Below are 8 crystals of space group Pm that contain bromine. We calculated their density, effective electron mass, band gap and mean nearest-neighbour distance with r2SCAN, using VASP.

| crystal | density (g/cm³) | electron mass (mₑ) | band gap (eV) | mean nearest-neighbour distance (Å) |
|---|---|---|---|---|
| Bi4Se4IBr3 | 6.420 | 0.4 | 1.75 | 2.8513 |
| Bi4Se4I3Br | 6.508 | 0.4 | 1.80 | 2.8745 |
| Cs4Pb4I9Br3 | 5.087 | 0.7 | 2.82 | 3.2904 |
| CsNaGe2Br6 | 3.650 | 0.6 | 3.35 | 2.6605 |
| CsKGe2Br6 | 3.623 | 0.6 | 3.46 | 2.7006 |
| CsRbGe2Br6 | 3.729 | 0.6 | 3.55 | 2.7147 |
| La2C2BrN4Cl | 4.753 | 2.1 | 3.68 | 1.8731 |
| Ca2Br3Cl | 3.091 | 0.8 | 5.13 | 2.8291 |

Ca2Br3Cl has the lowest density of all entries. Bi4Se4I3Br has the highest density. Crystals with a larger band gap tend to have a lower density.

Not all crystals follow it. La2C2BrN4Cl has a larger band gap than CsNaGe2Br6, 3.68 eV versus 3.35 eV. Its density, however, is higher: 4.753 g/cm³ versus 3.650 g/cm³. Going down a group gives this series: CsNaGe2Br6 3.650 g/cm³, CsKGe2Br6 3.623 g/cm³, CsRbGe2Br6 3.729 g/cm³. The density shows no steady rise or fall.